For each of 9 crystals that contain silicon, the elastic constant C33, volume per atom and Young's modulus given in the table were obtained from PET-OMat-S+D3(BJ) calculations carried out with UPET.

| crystal | C33 (GPa) | volume per atom (Å³) | Young's modulus (GPa) |
|---|---|---|---|
| Si3Ge3N8 (R3) | 451.87 | 10.48 | 307 |
| Si3Ge3N8 (P-6) | 456.03 | 11.41 | 247 |
| Zr3Si3N8 (R3) | 343.44 | 11.71 | 194 |
| SiSnC2 (P3m1) | 403.80 | 13.10 | 284 |
| ZrSiC2 (P3m1) | 337.36 | 13.18 | 115 |
| ZrSiC2 (P6_3mc) | 339.88 | 13.24 | 130 |
| Ga2CdSiAs4 (I-42m) | 89.61 | 23.43 | 86 |
| Si6GeSn5 (P3m1) | 125.72 | 26.22 | 83 |
| Si3Ge6Sn5 (R3m) | 111.66 | 26.53 | 81 |

Of all entries, Si3Ge3N8 (P-6) has the highest elastic constant C33 and Ga2CdSiAs4 the lowest elastic constant C33, at 456.03 GPa and 89.61 GPa respectively. Crystals with a higher elastic constant C33 tend to have a higher Young's modulus as well, although the trend is not without exceptions. An exception is Si3Ge3N8 (P-6). Its elastic constant C33 (456.03 GPa) is higher than that of Si3Ge3N8 (R3) (451.87 GPa), yet its Young's modulus, 247 GPa, is lower than the 307 GPa of Si3Ge3N8 (R3). The mean elastic constant C33 is 417.11 GPa for the 3 entries that contain nitrogen and 234.67 GPa for all other entries.